Crystals that contain niobium: densities of states near the Fermi level

Calculations with LDA in GPAW gave the densities of states near the Fermi level shown here. The set covers 18 crystals that contain niobium. Geometry relaxation was done separately, using PBE. The column of mean atomic mass needs no calculation. The formula fixes it.

| crystal | mean atomic mass (u) | DOS within 0.2 eV of the Fermi level (states/eV per atom) |
|---|---|---|
| NbSi2O6 (C222) | 27 | 0.28 |
| NbRuO4 (Cmmm) | 43 | 0.66 |
| Nb2CrB2 (P4/mbm) | 52 | 0.36 |
| NbAlCo2 (P4/mmm) | 59 | 0.75 |
| Nb2CrWN4 (P-3m1) | 60 | 0.39 |
| TiNbWN3 (Imm2) | 61 | 0.50 |
| NbSiAs (P4/nmm) | 65 | 0.21 |
| TaNb2C3 (P-3m1) | 67 | 0.34 |
| ZrNbPb2O6 (Fm-3m) | 69 | 0.39 |
| NbNi2Ge (Pmmn) | 71 | 0.91 |
| HfNbC2 (P4/mmm) | 74 | 0.31 |
| TaNbC2 (P-6m2) | 74 | 0.45 |
| NbGe2 (P6_222) | 79 | 0.43 |
| Ta2NbN3 (Cm) | 83 | 0.06 |
| Nb2Se3 (P2_1/m) | 85 | 0.50 |
| TaNbAsP (Cm) | 95 | 0.16 |
| TaNbMnMo3 (R3m) | 103 | 1.31 |
| NbWMo2 (Pm) | 117 | 0.45 |

No clear trend links the mean atomic mass to the density of states near the Fermi level here. Top of the range in density of states near the Fermi level: TaNbMnMo3, 1.31 states/eV per atom. Bottom: Ta2NbN3, 0.06 states/eV per atom.